**Calculated maximum shift of a host atom and gap between filled and empty levels of point defects in crystals that contain sulfur**

The table below lists the maximum shift of a host atom and gap between filled and empty levels of 13 point defects in crystals that contain sulfur, all of which were calculated with LDA in CP2K.

```
crystal,crystal structure,defect,max. shift of a host atom (Å),gap between filled and empty levels (eV)
Sb4Se3S3,Pm,"Sb vacancy (next to 3 S and 3 Se), cell of 39 atoms",1.858,0.00
La3AgSiS7,P6_3,"La interstitial, cell of 25 atoms",1.107,0.00
CdS,wurtzite,"S vacancy, cell of 35 atoms",0.644,1.54
ZrSnS4,P-3m1,"Zr interstitial, cell of 25 atoms",0.380,0.00
Zn3SeS2,P3m1,"Zn interstitial, cell of 37 atoms",0.228,0.63
Pb6Te2Se3S,P3m1,"S vacancy, cell of 47 atoms",0.196,0.00
ZnCdSeS,R3m,"Cd-on-Zn antisite, cell of 28 atoms",0.161,0.96
Zn2SeS,P-4m2,"S-on-Se antisite, cell of 32 atoms",0.089,1.54
FeS2,Pnnm,"Fe vacancy, cell of 23 atoms",0.066,0.00
MgIn2S4,spinel,"In-on-Mg antisite, cell of 28 atoms",0.050,0.00
TiSnSe2S2,P3m1,"Se-on-Sn antisite, cell of 24 atoms",0.038,0.00
MoS2,P6_3/mmc,"S vacancy, +0.75% biaxial strain in the (0001) plane, cell of 23 atoms",0.037,0.03
Sn4SeS7,Cm,"Se-on-Sn antisite (site 4 of 4), cell of 24 atoms",0.029,0.64
```

At the upper end of the maximum shift of a host atom values stands the Sb vacancy in Sb4Se3S3 with 1.858 Å, and at the lower end stands the Se-on-Sn antisite in Sn4SeS7 with 0.029 Å. In the present set, the maximum shift of a host atom varies without any clear dependence on the gap between filled and empty levels.